Listed are 7 crystals of space group Pmmn that contain molybdenum together with their band gap, lattice parameter c and volume per atom. The values were calculated in SIESTA with LDA. Unlike the other columns, the mean atomic mass is obtained from the formula alone and not from the calculations.

| crystal | band gap (eV) | c (Å) | mean atomic mass (u) | volume per atom (Å³) |
|---|---|---|---|---|
| VMoS4 | 0.00 | 5.4197 | 45.86 | 16.3 |
| MoSnS4 | 0.00 | 6.2579 | 57.15 | 19.4 |
| TaMoS4 | 0.00 | 5.5602 | 67.52 | 17.5 |
| WMoS4 | 0.68 | 5.4231 | 68.01 | 17.0 |
| Ni3Mo | 0.00 | 4.3700 | 68.01 | 11.1 |
| WMoSe4 | 0.84 | 5.6616 | 99.28 | 19.8 |
| WMoTe4 | 0.68 | 6.0674 | 131.70 | 24.4 |

Among the crystals listed, MoSnS4 has the largest lattice parameter c, at 6.2579 Å, and Ni3Mo the smallest, at 4.3700 Å. Taken as a whole, the data suggest that a larger lattice parameter c is usually accompanied by a larger volume per atom. An exception is MoSnS4 compared with WMoSe4: its lattice parameter c is larger, 6.2579 Å against 5.6616 Å, yet its volume per atom, 19.4 Å³, is smaller than the 19.8 Å³ of WMoSe4. In the series WMoS4 5.4231 Å, WMoSe4 5.6616 Å, WMoTe4 6.0674 Å, in which one element is replaced by the next member of its group, the lattice parameter c increases at every step.